Here we collect the volume per atom and band gap of 14 crystals with the spinel structure that contain sulfur. The values come from calculations with PBE, run in VASP 6.6.1. The mean atomic mass comes from the chemical formula, not from the calculations.

```
crystal  mean atomic mass (u)  volume per atom (Å³)  band gap (eV)
CoNi2S4                    44                  14.8           0.00
Mn2CdS4                    50                  20.2           0.00
CuRh2S4                    57                  17.2           0.00
LiTi2S4                    33                  18.7           0.00
NiRh2S4                    56                  16.4           0.00
Ti2CuS4                    41                  18.0           0.00
LiMn2S4                    35                  17.0           0.00
MnCr2S4                    41                  18.5           0.37
Sc2CdS4                    47                  22.7           0.95
In2CdS4                    67                  23.9           1.03
CaCr2S4                    39                  21.0           1.28
MgIn2S4                    55                  23.0           1.76
CaSc2S4                    37                  24.1           1.96
CaAl2S4                    32                  21.3           2.49
```

The volume per atom tends to follow the band gap. When the band gap is larger, the volume per atom is mostly larger. CaAl2S4 and In2CdS4 break the pattern. The band gap is 2.49 eV for CaAl2S4 and 1.03 eV for In2CdS4. The volume per atom is 21.3 Å³ for CaAl2S4 and 23.9 Å³ for In2CdS4, so that of CaAl2S4 is smaller. MnCr2S4 and Mn2CdS4 also break the trend. MnCr2S4 has the larger band gap, 0.37 eV compared with 0.00 eV. But its volume per atom, 18.5 Å³, is smaller than the 20.2 Å³ of Mn2CdS4.